# Results for point defects in crystals that contain nitrogen: change in volume per atom and maximum gap near the Fermi level

The following table gives the change in volume per atom and maximum gap near the Fermi level of 15 point defects in crystals that contain nitrogen, as calculated in VASP 6.6.1 with r2SCAN.

```json
[
  {"crystal": "GaInN2", "crystal structure": "P3m1", "defect": "O-doped, cell of 36 atoms", "change in volume (%)": 0.91, "max. gap near the Fermi level (eV)": 0.29},
  {"crystal": "Sc2GaIn2N5", "crystal structure": "R3m", "defect": "20% C", "change in volume (%)": 2.42, "max. gap near the Fermi level (eV)": 0.33},
  {"crystal": "Sc4AlN5", "crystal structure": "R-3m", "defect": "6.67% Si", "change in volume (%)": 6.39, "max. gap near the Fermi level (eV)": 0.34},
  {"crystal": "YScIn2N4", "crystal structure": "Cm", "defect": "25% Pb", "change in volume (%)": 3.41, "max. gap near the Fermi level (eV)": 0.36},
  {"crystal": "GaN", "crystal structure": "rock salt", "defect": "12.5% Co", "change in volume (%)": -2.08, "max. gap near the Fermi level (eV)": 0.42},
  {"crystal": "Al2InN3", "crystal structure": "P3m1", "defect": "Ga-doped, cell of 36 atoms", "change in volume (%)": 0.51, "max. gap near the Fermi level (eV)": 0.97},
  {"crystal": "Hf2SN2", "crystal structure": "P-3m1", "defect": "Ti-doped, cell of 30 atoms", "change in volume (%)": -0.96, "max. gap near the Fermi level (eV)": 1.00},
  {"crystal": "YSc2In3N6", "crystal structure": "Cm", "defect": "16.7% O", "change in volume (%)": 2.04, "max. gap near the Fermi level (eV)": 1.07},
  {"crystal": "Y3Sc2InN6", "crystal structure": "P2/m", "defect": "Mg-doped, cell of 24 atoms", "change in volume (%)": -0.06, "max. gap near the Fermi level (eV)": 1.23},
  {"crystal": "Sc3InN4", "crystal structure": "P2/c", "defect": "8.33% Ca", "change in volume (%)": 1.55, "max. gap near the Fermi level (eV)": 1.56},
  {"crystal": "Al3InN4", "crystal structure": "Pm", "defect": "12.5% C", "change in volume (%)": 1.52, "max. gap near the Fermi level (eV)": 1.77},
  {"crystal": "Si3Ge2SnN8", "crystal structure": "C2", "defect": "In-doped, cell of 28 atoms", "change in volume (%)": 4.70, "max. gap near the Fermi level (eV)": 1.85},
  {"crystal": "NaSi2N3", "crystal structure": "Cmc2_1", "defect": "25% Cd", "change in volume (%)": 1.75, "max. gap near the Fermi level (eV)": 2.52},
  {"crystal": "Si5GeN8", "crystal structure": "Pm", "defect": "Se-doped, cell of 28 atoms", "change in volume (%)": 5.51, "max. gap near the Fermi level (eV)": 2.54},
  {"crystal": "H4NF", "crystal structure": "P6_3mc", "defect": "12.5% O", "change in volume (%)": 1.22, "max. gap near the Fermi level (eV)": 6.25}
]
```

No consistent pattern links the change in volume per atom to the maximum gap near the Fermi level here. The largest change in volume per atom in the table belongs to Sc4AlN5 with 6.67% Si (6.39 %), and the smallest belongs to GaN with 12.5% Co (-2.08 %).